The data cover 13 crystals that contain oxygen. Their mean nearest-neighbour distance and band gap were computed in the unnamed code at the LDA level.

```
crystal     structure  mean nearest-neighbour distance (Å)  band gap (eV)
WP2O6            Cmce                                1.717            0.0
Li2NbBiO6        P4/m                                2.051            0.0
Sr2HfSnO6        C2/m                                2.127            4.4
SrTaNb2O6        Amm2                                2.025            0.0
Zn5CdS3O3        P3m1                                2.051            0.0
Zr3TiO8        P4/mmm                                2.139            1.5
La2AlRuO6       Fm-3m                                2.024            0.0
Ca2WMoO8          I-4                                1.878            3.6
TeSeO6            R-3                                1.809            1.2
LaNbAlPbO6      F-43m                                2.061            0.0
IrO2           rutile                                1.937            0.0
MoO3        ReO3 type                                1.882            0.0
TiO2         P4_2/nmc                                1.878            2.4
```

Zr3TiO8 has the largest mean nearest-neighbour distance, with 2.139 Å. WP2O6 has the smallest, with 1.717 Å. No clear link between the mean nearest-neighbour distance and the band gap appears in these data.